## Poisson's ratio and effective electron mass of crystals of space group Pmn2_1 that contain selenium from calculation

Calculated Poisson's ratio and effective electron mass of 8 crystals of space group Pmn2_1 that contain selenium are collected in the table. All values were obtained with PBEsol in VASP 6.6.1.

```
crystal	Poisson's ratio	electron mass (mₑ)
FeSeS	0.1968	1.372
OsSnSe	0.2395	0.667
LiBiTeSe	0.2868	0.288
In2SeS	0.2484	0.214
AlInSe2	0.2292	0.212
Mg2TeSe	0.3609	0.180
Zn2TeSe	0.3043	0.088
Cd2TeSe	0.3572	0.048
```

- The largest effective electron mass in the set belongs to FeSeS, at 1.372 mₑ, while Cd2TeSe has the smallest effective electron mass, at 0.048 mₑ.
- Where the effective electron mass is larger, the Poisson's ratio is usually lower.
- The trend does not hold for LiBiTeSe and AlInSe2. Although the effective electron mass of LiBiTeSe is larger (0.288 mₑ compared with 0.212 mₑ), its Poisson's ratio is higher, at 0.2868 against 0.2292.
- Crystals that contain tellurium, 4 in number, have a mean effective electron mass of 0.151 mₑ, whereas the others have one of 0.616 mₑ.